So what we're looking at is density of states near the Fermi level, surface energy, net spin moment per atom and work function for 6 films that contain iron, all calculated with LDA in the unnamed code.

```
crystal           crystal structure    film  DOS within 0.2 eV of the Fermi level (states/eV per atom)  surface energy (J/m²)  net moment per atom (μB)  work function (eV)
Li2FeNiO4(100)                I-4m2   3.9 Å                                                      0.428                    0.9                     0.371               4.769
TiFe2(10-10)               P6_3/mmc  11.9 Å                                                      1.294                    3.2                     0.482               4.355
NaFeO2(11-20)                  R-3m   5.7 Å                                                      0.543                    1.4                     0.543               3.458
Fe3CoB2(110)                   Fmm2   3.5 Å                                                      0.984                    3.4                     1.152               4.788
FeCo2Pt(010)                   C2/m   6.4 Å                                                      1.233                    2.8                     1.627               4.908
Fe3CoNiPt(11-20)               P3m1   7.9 Å                                                      1.038                    2.6                     1.750               5.289
```

Among these crystals, Fe3CoNiPt(11-20) has the largest net spin moment per atom, 1.750 μB, while Li2FeNiO4(100) has the smallest, 0.371 μB. So work function and net spin moment per atom tend to rise together, and a larger work function generally means a larger net spin moment per atom. If you compare Li2FeNiO4(100) with NaFeO2(11-20), it goes against the trend. Li2FeNiO4(100) has the larger work function (4.769 eV against 3.458 eV), and still its net spin moment per atom (0.371 μB) is smaller than that of NaFeO2(11-20) (0.543 μB).